For 13 crystals that contain boron, the density and mean nearest-neighbour distance were computed with PBE in VASP, and the results appear in the table.

| crystal | density (g/cm³) | mean nearest-neighbour distance (Å) |
|---|---|---|
| MgZnB4C4 (P2/m) | 3.203 | 1.729 |
| Al3InB2N6 (P3m1) | 4.194 | 1.756 |
| CrFeB8 (C2/m) | 4.378 | 1.782 |
| Sc2BC2 (I4/mmm) | 3.475 | 1.783 |
| Y2Al2BN5 (R3m) | 4.096 | 1.876 |
| TaWB4 (P-6m2) | 11.845 | 1.950 |
| BP (NiAs type) | 3.362 | 2.177 |
| AlB4Sb2As3 (Imm2) | 5.101 | 2.182 |
| Ti2Pt3Ir3B2 (P4mm) | 14.444 | 2.198 |
| Ti2GaB (P6_3/mmc) | 4.909 | 2.365 |
| GaInB2Sb4 (Cm) | 5.735 | 2.435 |
| Al3BSb4 (Cm) | 4.432 | 2.508 |
| Hf6Sn2B (P-62m) | 12.096 | 2.758 |

The highest density belonged to Ti2Pt3Ir3B2 (14.444 g/cm³), the lowest to MgZnB4C4 (3.203 g/cm³). The mean nearest-neighbour distance and the density tended to go up together in this table. One exception was BP compared with CrFeB8. Its mean nearest-neighbour distance was larger, at 2.177 Å versus 1.782 Å, but its density, at 3.362 g/cm³, was lower than the 4.378 g/cm³ of CrFeB8.